For 11 films that contain copper, the density of states near the Fermi level, work function and mean nearest-neighbour distance were calculated with CP2K 2026.2 at the LDA level. The results are given in the table.

| crystal | crystal structure | film | DOS within 0.2 eV of the Fermi level (states/eV per atom) | work function (eV) | mean nearest-neighbour distance (Å) |
|---|---|---|---|---|---|
| Cu2GeSe3(010) | Imm2 | 5.8 Å | 0.233 | 5.0 | 2.31 |
| AlCu(11-20) | R-3m | 9.6 Å | 0.361 | 4.5 | 2.50 |
| CuSe2(100) | Pnnm | 12.4 Å | 0.467 | 5.1 | 2.38 |
| Al2Ni3Cu(110) | – | 12 Å, Cu at the surface | 0.516 | 5.0 | 2.38 |
| Ni3CuSiSn(001) | – | 13 Å, Si at the surface | 0.537 | 4.6 | 2.37 |
| LaAl3Cu(100) | – | 8 Å, Cu at the surface | 0.632 | 4.1 | 2.58 |
| CuO(101) | – | 8 Å, O at the surface | 0.655 | 5.8 | 1.85 |
| MgZnCuO3(001) | – | 9 Å, Cu at the surface | 0.656 | 6.0 | 2.01 |
| La2Al6CoCu(100) | – | 8 Å, Co at the surface | 0.668 | 4.0 | 2.53 |
| TiCu2(001) | Cmcm | 10.9 Å | 0.684 | 4.8 | 2.52 |
| NiCu(11-20) | R-3m | 6.2 Å | 1.167 | 4.9 | 2.37 |

The largest work function in the table is found for MgZnCuO3(001) (6.0 eV), and the smallest for La2Al6CoCu(100) (4.0 eV). Where the work function is larger, the mean nearest-neighbour distance is mostly smaller. CuSe2(100) goes against this: its work function is larger than that of Ni3CuSiSn(001) (5.1 eV against 4.6 eV), yet its mean nearest-neighbour distance is larger (2.38 Å against 2.37 Å). Averaged over the 4 crystals that contain aluminium, the work function is 4.4 eV. For the remaining crystals, the average is 5.2 eV.